The table reports density of states near the Fermi level, mean nearest-neighbour distance and work function for 17 films with (100) faces that contain silicon. These values were not measured but calculated, with r2SCAN in the unnamed plane-wave code.

<table>
<tr><th>crystal</th><th>crystal structure</th><th>film</th><th>DOS within 0.2 eV of the Fermi level (states/eV per atom)</th><th>mean nearest-neighbour distance (Å)</th><th>work function (eV)</th></tr>
<tr><td>ZrSi(100)</td><td>Pnma</td><td>6.9 Å</td><td>0.469</td><td>2.56</td><td>2.6</td></tr>
<tr><td>HfSi(100)</td><td>–</td><td>14 Å, Hf at the surface</td><td>0.377</td><td>2.56</td><td>2.7</td></tr>
<tr><td>ZrTiSi2(100)</td><td>P2_1/m</td><td>10.3 Å</td><td>0.520</td><td>2.55</td><td>3.5</td></tr>
<tr><td>Ta4Nb2SiC5(100)</td><td>–</td><td>10 Å, Nb at the surface</td><td>0.370</td><td>2.16</td><td>3.6</td></tr>
<tr><td>LaNi2SiSn(100)</td><td>I4mm</td><td>4.3 Å</td><td>0.609</td><td>2.39</td><td>3.7</td></tr>
<tr><td>Ca5Co6Pd4Si10(100)</td><td>–</td><td>10 Å, Pd at the surface</td><td>0.567</td><td>2.42</td><td>4.0</td></tr>
<tr><td>Ca5Zn4Co6Si10(100)</td><td>–</td><td>10 Å, Zn at the surface</td><td>0.545</td><td>2.43</td><td>4.2</td></tr>
<tr><td>VMo3Si2Ge2(100)</td><td>–</td><td>10 Å, V at the surface</td><td>0.730</td><td>2.49</td><td>4.2</td></tr>
<tr><td>WMoSi4(100)</td><td>Cmmm</td><td>6.7 Å</td><td>0.569</td><td>2.54</td><td>4.2</td></tr>
<tr><td>Mo2SiGe(100)</td><td>–</td><td>10 Å, Mo at the surface</td><td>0.698</td><td>2.50</td><td>4.3</td></tr>
<tr><td>Ru2Si(100)</td><td>Pnma</td><td>10.5 Å</td><td>0.779</td><td>2.44</td><td>4.4</td></tr>
<tr><td>Nb3Si3As2N(100)</td><td>–</td><td>10 Å, N at the surface</td><td>0.337</td><td>2.40</td><td>4.5</td></tr>
<tr><td>YIr2Si2(100)</td><td>I4/mmm</td><td>12.0 Å</td><td>0.471</td><td>2.50</td><td>4.5</td></tr>
<tr><td>HfCo2Si2(100)</td><td>I4/mmm</td><td>5.5 Å</td><td>0.945</td><td>2.31</td><td>4.6</td></tr>
<tr><td>Ni4PdSi2Ge(100)</td><td>–</td><td>9 Å, Pd at the surface</td><td>0.486</td><td>2.30</td><td>4.8</td></tr>
<tr><td>Ni5Pd5Pt2Si5Ge3(100)</td><td>–</td><td>8 Å, Pt at the surface</td><td>0.500</td><td>2.32</td><td>4.9</td></tr>
<tr><td>WSiGe(100)</td><td>I4mm</td><td>8.1 Å</td><td>0.516</td><td>2.58</td><td>5.0</td></tr>
</table>

Values of the density of states near the Fermi level range from 0.337 states/eV per atom for Nb3Si3As2N(100) to 0.945 states/eV per atom for HfCo2Si2(100). A clear correlation between density of states near the Fermi level and work function is not found in the present data. Nearly matching densities of states near the Fermi level (0.520 states/eV per atom and 0.516 states/eV per atom) are found for ZrTiSi2(100) and WSiGe(100), yet their work functions of 3.5 eV and 5.0 eV are clearly distinct.